For 21 crystals that contain lithium, the band gaps were calculated with rSCAN, using GPAW, and the results are collected in the table. Lattice and atomic positions were taken from an earlier relaxation carried out with PBE. No calculation enters the mean atomic mass, which follows from the composition given by each formula.

```json
[
  {"crystal": "LiNiP", "structure": "P4/nmm", "band gap (eV)": 0.000, "mean atomic mass (u)": 32.20},
  {"crystal": "Li2ZnSi3", "structure": "P3m1", "band gap (eV)": 0.000, "mean atomic mass (u)": 27.25},
  {"crystal": "LiAg", "structure": "CsCl type", "band gap (eV)": 0.000, "mean atomic mass (u)": 57.41},
  {"crystal": "LiAg2", "structure": "P-3m1", "band gap (eV)": 0.000, "mean atomic mass (u)": 74.23},
  {"crystal": "Li2CuGe", "structure": "F-43m", "band gap (eV)": 0.000, "mean atomic mass (u)": 37.51},
  {"crystal": "LiFeP", "structure": "P4/nmm", "band gap (eV)": 0.000, "mean atomic mass (u)": 31.25},
  {"crystal": "Li4Zn3CdAs4", "structure": "P-43m", "band gap (eV)": 0.791, "mean atomic mass (u)": 53.00},
  {"crystal": "Na2LiGa3Se3S3", "structure": "P31c", "band gap (eV)": 1.282, "mean atomic mass (u)": 49.60},
  {"crystal": "Li5HfP3", "structure": "C2/c", "band gap (eV)": 1.283, "mean atomic mass (u)": 34.01},
  {"crystal": "Li2CuTeS3I", "structure": "Cm", "band gap (eV)": 1.371, "mean atomic mass (u)": 53.51},
  {"crystal": "LiAgF2", "structure": "Pmn2_1", "band gap (eV)": 1.616, "mean atomic mass (u)": 38.20},
  {"crystal": "LiSn2SbO6", "structure": "R3", "band gap (eV)": 1.744, "mean atomic mass (u)": 46.21},
  {"crystal": "LiTiSnSbO6", "structure": "R3", "band gap (eV)": 1.963, "mean atomic mass (u)": 39.13},
  {"crystal": "Li8PbO6", "structure": "R-3", "band gap (eV)": 2.781, "mean atomic mass (u)": 23.91},
  {"crystal": "LiTi2BiO6", "structure": "Pmm2", "band gap (eV)": 3.079, "mean atomic mass (u)": 40.76},
  {"crystal": "KLiTa2O6", "structure": "R3", "band gap (eV)": 3.135, "mean atomic mass (u)": 50.39},
  {"crystal": "LiGaAs2O7", "structure": "C2", "band gap (eV)": 3.139, "mean atomic mass (u)": 30.77},
  {"crystal": "CsLiTa2O6", "structure": "R3m", "band gap (eV)": 3.343, "mean atomic mass (u)": 59.77},
  {"crystal": "NaLiNb2O6", "structure": "R3", "band gap (eV)": 3.633, "mean atomic mass (u)": 31.17},
  {"crystal": "NaLiTa2O6", "structure": "R3", "band gap (eV)": 3.785, "mean atomic mass (u)": 48.78},
  {"crystal": "LiI", "structure": "rock salt", "band gap (eV)": 4.960, "mean atomic mass (u)": 66.92}
]
```

Although LiFeP (31.25 u) and LiGaAs2O7 (30.77 u) hardly differ in mean atomic mass, the band gap is 0.000 eV for the first and 3.139 eV for the second. In these data the band gap does not follow the mean atomic mass in any evident way. For the 9 crystals that contain oxygen, the band gap averages 2.956 eV. The others average 0.942 eV.